**Computed maximum zone-centre phonon frequency without LO shift, volume per atom, longitudinal speed of sound and transverse speed of sound for crystals of three elements**

Below are 13 crystals of three elements. The columns give their maximum zone-centre phonon frequency without LO shift, volume per atom, longitudinal speed of sound and transverse speed of sound. These values come from SevenNet-0 calculations in SevenNet.

```
crystal,"max. phonon at Γ, no LO shift (cm⁻¹)",volume per atom (Å³),longitudinal speed of sound (km/s),transverse speed of sound (km/s)
KMnS2 (C2/c),441.63,25.0,2.2,1.09
SnPb6Se7 (R-3),121.76,29.8,2.9,1.54
VMnBi2 (P-3m1),206.48,23.0,3.0,1.47
Pb2SeS (P4/mmm),69.29,28.6,3.1,1.66
Mg2TeSe (Pmn2_1),259.53,30.4,4.0,1.98
KCdF3 (cubic perovskite),378.84,17.9,4.5,2.27
HfWSi2 (Pmc2_1),404.58,15.7,4.8,2.11
VWSi2 (Pmc2_1),430.67,13.8,5.4,2.29
TiAlCu (half-Heusler),273.90,16.3,5.7,2.60
Hf5NbN6 (C2/m),516.26,11.6,5.7,2.61
Ta3VC4 (Pm-3m),550.84,10.8,6.4,3.16
Sc3C2Cl (P-3m1),580.11,14.6,7.4,4.22
Si7GeC8 (R3m),839.15,10.7,10.1,5.75
```

The transverse speed of sound mostly grows with the longitudinal speed of sound. A few crystals may break this pattern. VMnBi2 and SnPb6Se7 go against this tendency. VMnBi2 has the higher longitudinal speed of sound, 3.0 km/s against 2.9 km/s. Yet its transverse speed of sound is lower, 1.47 km/s against 1.54 km/s. Si7GeC8 has the highest transverse speed of sound in the table, at 5.75 km/s. KMnS2 has the lowest, at 1.09 km/s.